The table below lists band gaps for 20 crystals of space group Cmmm that contain oxygen, calculated with HSE06 in the unnamed plane-wave code. Crystal structures were relaxed beforehand with PBEsol. The mean atomic mass is not a calculated result. It follows from the formula.

| crystal | mean atomic mass (u) | band gap (eV) |
|---|---|---|
| NbBiO4 | 60.98 | 2.399 |
| HfSnO4 | 60.20 | 4.097 |
| Ba2CaZr3O9 | 48.83 | 4.767 |
| HfTiO4 | 48.39 | 3.746 |
| GeSn3O8 | 46.40 | 2.742 |
| TaPO4 | 45.99 | 0.000 |
| GeSnO4 | 42.56 | 2.807 |
| FeTeO4 | 41.24 | 0.000 |
| Ti3PbO8 | 39.90 | 2.509 |
| Zr3GeO8 | 39.52 | 4.005 |
| TiSnO4 | 38.43 | 3.418 |
| NbGaO4 | 37.77 | 3.111 |
| SbPO4 | 36.12 | 0.000 |
| NbFeO4 | 35.46 | 2.923 |
| NbVO4 | 34.64 | 0.000 |
| TiNbO4 | 34.13 | 0.000 |
| ZrSiO4 | 30.55 | 3.078 |
| MgZnO2 | 30.42 | 3.730 |
| SiGeO4 | 27.45 | 5.094 |
| TiSiO4 | 23.32 | 2.696 |

Knowing mean atomic mass gives no clear indication of band gap for these crystals. GeSn3O8 (mean atomic mass 46.40 u, band gap 2.742 eV) and TaPO4 (mean atomic mass 45.99 u, band gap 0.000 eV) match closely in mean atomic mass but not in band gap.